# Calculated minimum direct gap and mean nearest-neighbour distance of crystals of space group C2/m

We report the calculated minimum direct gap and mean nearest-neighbour distance of 15 crystals of space group C2/m. All values come from PBEsol runs in VASP 6.6.1.

```
crystal     minimum direct gap (eV)  mean nearest-neighbour distance (Å)
Mg2ZnCdS4                      1.23                                2.574
YAlGaN3                        2.15                                2.072
Ga2In3N5                       0.92                                2.143
Ca5SeS4                        2.54                                2.817
Lu2C2O7                        4.34                                1.524
SiGe2SnO8                      1.83                                1.845
TiGe3O8                        1.90                                1.896
K2BiSbTe4                      1.24                                3.186
YScO3                          3.81                                2.086
Sr2SO5                         3.09                                1.785
Sr2MgTeO6                      2.66                                2.064
La3AgAu2O6                     2.62                                2.100
ZnH8Br2N4                      4.35                                1.298
Li2LaBiS4                      2.22                                2.683
Ge3Te2Se                       0.16                                2.851
```

With 3.186 Å, K2BiSbTe4 shows the largest mean nearest-neighbour distance. ZnH8Br2N4 shows the smallest, with 1.298 Å. Crystals with a larger minimum direct gap tend to have a smaller mean nearest-neighbour distance. Compared with SiGe2SnO8, La3AgAu2O6 has a larger minimum direct gap, 2.62 eV against 1.83 eV, and nevertheless a larger mean nearest-neighbour distance, 2.100 Å against 1.845 Å.

Some of the crystals considered here are hypothetical, and calculations of this type cannot show whether they can be prepared.